**Calculated volume per atom and density for crystals of three elements**

We now look at 9 crystals of three elements. Their volume per atom and density, as given below, come from CHGNet 0.3.0 calculations carried out in the chgnet package. The mean atomic mass follows from the formula and does not depend on the calculations.

| crystal | structure | volume per atom (Å³) | density (g/cm³) | mean atomic mass (u) |
|---|---|---|---|---|
| CuSeO4 | Cmcm | 12.549 | 4.554 | 34.4 |
| CuInS2 | I-42d | 21.710 | 4.637 | 60.6 |
| Zn5NiO6 | P3m1 | 12.412 | 5.369 | 40.1 |
| LiGa2Ni | Heusler | 13.024 | 6.537 | 51.3 |
| CrIn6O12 | R-3 | 12.413 | 6.568 | 49.1 |
| La4Ni3O8 | I4/mmm | 13.836 | 6.878 | 57.3 |
| CaBi2O4 | R3m | 17.624 | 7.027 | 74.6 |
| HfSiC2 | P6_3mc | 12.729 | 7.521 | 57.6 |
| HfTiO4 | P4/mmm | 10.182 | 7.892 | 48.4 |

The volume per atom ranges from 10.182 Å³ for HfTiO4 up to 21.710 Å³ for CuInS2. There is a general tendency for the volume per atom to be larger in crystals whose mean atomic mass is higher. An exception appears with HfTiO4 and CuSeO4. The volume per atom of HfTiO4 is smaller (10.182 Å³, against 12.549 Å³ for CuSeO4), even though HfTiO4 has the higher mean atomic mass (48.4 u, against 34.4 u).